Overview of change in volume per atom and density of states near the Fermi level in point defects in crystals that contain scandium

This table collects 6 point defects in crystals that contain scandium. Their change in volume per atom and density of states near the Fermi level were calculated with the unnamed plane-wave code at the r2SCAN+D3(BJ) level.

| crystal | crystal structure | defect | change in volume (%) | DOS within 0.4 eV of the Fermi level (states/eV per atom) |
|---|---|---|---|---|
| YSc4N5 | I4/mmm | Zr-doped, cell of 50 atoms | -1.2 | 0.1 |
| ScAl3 | Cu3Au type | 6.25% Ti | -0.6 | 0.3 |
| ScAl2 | cubic Laves | 12.5% Hf | -0.7 | 0.5 |
| Sc5Ge3 | P6_3/mcm | Sn-doped, cell of 32 atoms | 1.4 | 0.6 |
| Y3ScCu4 | Im-3m | Ca-doped, cell of 32 atoms | 1.4 | 0.6 |
| Sc2C | CdI2 type | 11.1% Ge | 4.4 | 0.8 |

Of all entries, Zr-doped YSc4N5 has the smallest change in volume per atom and Sc2C with 11.1% Ge the largest, at -1.2 % and 4.4 % respectively. As a rule of thumb for this set, the higher the density of states near the Fermi level, the larger the change in volume per atom, with some exceptions. The trend does not hold for ScAl2 with 12.5% Hf and ScAl3 with 6.25% Ti. ScAl2 with 12.5% Hf has a higher density of states near the Fermi level than ScAl3 with 6.25% Ti (0.5 states/eV per atom and 0.3 states/eV per atom). Its change in volume per atom of -0.7 % is still smaller than the -0.6 % of ScAl3 with 6.25% Ti.